Calculated elastic constant C33, isotopically pure lattice thermal conductivity at 300 K and elastic constant C44 of crystals of four elements

For 9 crystals of four elements, the elastic constant C33, isotopically pure lattice thermal conductivity at 300 K and elastic constant C44 were calculated in GPAW at the PBEsol level and are listed below.

```
crystal    structure  C33 (GPa)  lattice thermal conductivity at 300 K, single isotopes (W/(m K))  C44 (GPa)
LiBePS4          I-4       49.4                                                              6.44      29.24
AlGaBAs3        P3m1      196.6                                                             23.79      42.76
KLiMgTe2       I-4m2       36.4                                                              0.99       2.96
ZnAgPS4          I-4       60.6                                                              2.29      24.17
Al4Sb2AsP      I-42m       96.2                                                             29.34      43.71
ZnCdSeS         P3m1      117.6                                                             10.40      18.56
GaB2SbAs2      I-4m2      185.0                                                             58.28      83.89
AlBAsN           R3m      349.6                                                            140.83      70.19
ZnBeTeSe        P3m1      137.8                                                             24.02      27.27
```

The highest isotopically pure lattice thermal conductivity at 300 K in the table belongs to AlBAsN (140.83 W/(m K)), the lowest to KLiMgTe2 (0.99 W/(m K)). By and large, isotopically pure lattice thermal conductivity at 300 K increases along with elastic constant C44 across these crystals. Against the tendency, LiBePS4 shows a higher elastic constant C44 than ZnCdSeS (29.24 GPa vs. 18.56 GPa), while its isotopically pure lattice thermal conductivity at 300 K is lower (6.44 W/(m K) vs. 10.40 W/(m K)). Splitting the table, the 3 crystals that contain boron average 74.30 W/(m K) in isotopically pure lattice thermal conductivity at 300 K, while the remaining ones average 12.25 W/(m K).